Table of maximum shift of a host atom and maximum atomic spin moment for point defects in crystals that contain chlorine

For 6 point defects in crystals that contain chlorine, the maximum shift of a host atom and maximum atomic spin moment given here come from LDA calculations run in VASP.

| crystal | crystal structure | defect | max. shift of a host atom (Å) | max. spin moment of an atom (μB) |
|---|---|---|---|---|
| Na3ClO | Pm-3m | Na vacancy, cell of 34 atoms | 0.44 | 0.2 |
| CrClO | – | Cr vacancy, sheet, cell of 23 atoms | 0.25 | 2.5 |
| YClO | P4/nmm | Cl vacancy, cell of 23 atoms | 0.13 | 0.1 |
| K2MoCl6 | Fm-3m | K vacancy, cell of 35 atoms | 0.06 | 1.3 |
| CaClF | P4/nmm | Cl vacancy, +0.75% biaxial strain in the (001) plane, cell of 23 atoms | 0.05 | 0.0 |
| Li3ClO | Pm-3m | Cl vacancy, cell of 39 atoms | 0.01 | 0.0 |

Where the maximum atomic spin moment is larger, the maximum shift of a host atom is mostly larger too. The tendency does not hold for the Cr vacancy in CrClO and the Na vacancy in Na3ClO. With a larger maximum atomic spin moment (2.5 μB against 0.2 μB), the Cr vacancy in CrClO still has a smaller maximum shift of a host atom (0.25 Å against 0.44 Å).